# Table of density and volume per atom for crystals of space group P6_3/mmc

The table below lists the density and volume per atom of 8 crystals of space group P6_3/mmc, calculated with SevenNet-l3i5 in SevenNet 0.13.0. The mean atomic mass in the table is not a result of the calculations. It follows directly from the chemical formula.

| crystal | density (g/cm³) | mean atomic mass (u) | volume per atom (Å³) |
|---|---|---|---|
| Ti3SiC2 | 4.477 | 32.62 | 12.10 |
| Sn | 5.393 | 118.71 | 36.55 |
| LiAuSn | 8.908 | 107.54 | 20.05 |
| Fe2Mo | 9.418 | 69.21 | 12.20 |
| TaGe | 9.747 | 126.79 | 21.60 |
| CrCoGe | 8.199 | 61.19 | 12.39 |
| BaZrO3 | 5.746 | 55.31 | 15.98 |
| Ni2Ge | 8.886 | 63.34 | 11.84 |

The volume per atom ranges from 11.84 Å³ for Ni2Ge to 36.55 Å³ for Sn. The volume per atom and the mean atomic mass tend to move together in this table, although not every pair of crystals follows the pattern. BaZrO3 and Fe2Mo go against this tendency. The volume per atom is 15.98 Å³ for BaZrO3 and 12.20 Å³ for Fe2Mo, so it is larger for BaZrO3, but the mean atomic mass of BaZrO3 is lower: 55.31 u compared with 69.21 u.